The following data cover 12 films that contain zirconium. Their density of states near the Fermi level and work function were calculated with WC, using SIESTA. All crystal structures were relaxed beforehand with PBEsol.

| crystal | crystal structure | film | DOS within 0.2 eV of the Fermi level (states/eV per atom) | work function (eV) |
|---|---|---|---|---|
| ZrPtSi2(100) | Pmn2_1 | 6.1 Å | 0.500 | 4.2 |
| ZrN(001) | rock salt | 11.4 Å | 0.325 | 2.2 |
| ZrCuSi2(100) | P4/nmm | 5.5 Å | 0.525 | 4.1 |
| ZrTiSi4(110) | F222 | 4.3 Å | 0.414 | 3.4 |
| RbZrFeAs2(100) | I-4m2 | 8.4 Å | 0.547 | 3.1 |
| Sc2Zr3B10(11-20) | – | 8 Å, Sc at the surface | 0.386 | 3.5 |
| ZrCo2Si2(100) | I4/mmm | 3.7 Å | 0.909 | 4.4 |
| ZrTa2(100) | I4/mmm | 5.0 Å | 1.052 | 3.0 |
| Zr3Ti2B10(11-20) | – | 8 Å, Ti at the surface | 0.451 | 4.4 |
| Sc2Zr3(11-20) | – | 8 Å, Sc at the surface | 1.277 | 2.2 |
| ZrHf2C3(10-10) | P-3m1 | 11.3 Å | 0.458 | 3.5 |
| CsZrBr3(10-10) | P6_3/mmc | 6.9 Å | 0.517 | 2.4 |

The highest density of states near the Fermi level in the table belongs to Sc2Zr3(11-20), at 1.277 states/eV per atom, and the lowest to ZrN(001), at 0.325 states/eV per atom. Within this set of crystals, the density of states near the Fermi level cannot be read off from the work function.